**Volume per atom and density of crystals with the bcc structure from calculation**

This table gives the volume per atom and density of 6 crystals with the bcc structure. Every value was computed with AM05 using VASP.

\begin{tabular}{lrr}
\hline
crystal & volume per atom (Å³) & density (g/cm³) \\
\hline
Lu & 28.4 & 10.2 \\
W & 15.7 & 19.5 \\
Ca & 41.4 & 1.6 \\
Mg & 22.5 & 1.8 \\
Mo & 15.3 & 10.4 \\
Cd & 21.4 & 8.7 \\
\hline
\end{tabular}

Ca has the largest volume per atom in the table, at 41.4 Å³, and Mo the smallest, at 15.3 Å³. In general, a larger volume per atom goes with a lower density in this table. Consider Lu and Mg. Although the volume per atom of Lu is larger (28.4 Å³ against 22.5 Å³), its density is higher: 10.2 g/cm³ against 1.8 g/cm³. Lu is the denser of the two even though its volume per atom is larger. The reason is atomic mass: its atoms average 174.97 u, against 24.30 u for Mg. Density is mean atomic mass over volume per atom, so the heavier atoms outweigh the extra room.